Below are the distance to the site's neighbours, change in volume per atom and substitution energy of 7 point defects in crystals that contain tellurium. All values come from r2SCAN calculations run in the unnamed code.

```
crystal   crystal structure                      defect  mean distance to neighbours (Å)  change in volume (%)  substitution energy (eV)
Sn3Te2Se              P-3m1  As-doped, cell of 24 atoms                             2.94                  -1.4                       0.7
ThSbTe               P4/nmm  Ba-doped, cell of 24 atoms                             3.44                   1.9                      -0.9
Sb3Te2                 R-3m  Se-doped, cell of 65 atoms                             3.26                  -0.4                      -0.2
Ga2Te5                 I4/m  Hg-doped, cell of 56 atoms                             2.84                   0.0                       1.5
Zr5Te4                 I4/m  Ti-doped, cell of 27 atoms                             2.94                  -0.9                       0.5
Pb7Te2S5               C2/m  Li-doped, cell of 28 atoms                             3.04                  -1.3                      -0.5
Zn2CdTe3               P3m1  In-doped, cell of 24 atoms                             2.93                   3.4                       1.1
```

There is an inverse tendency: where the substitution energy is higher, the distance to the site's neighbours is usually smaller. One exception is Se-doped Sb3Te2 compared with Li-doped Pb7Te2S5. Its substitution energy of -0.2 eV exceeds the -0.5 eV of Li-doped Pb7Te2S5, while its distance to the site's neighbours of 3.26 Å is larger than the 3.04 Å of Li-doped Pb7Te2S5.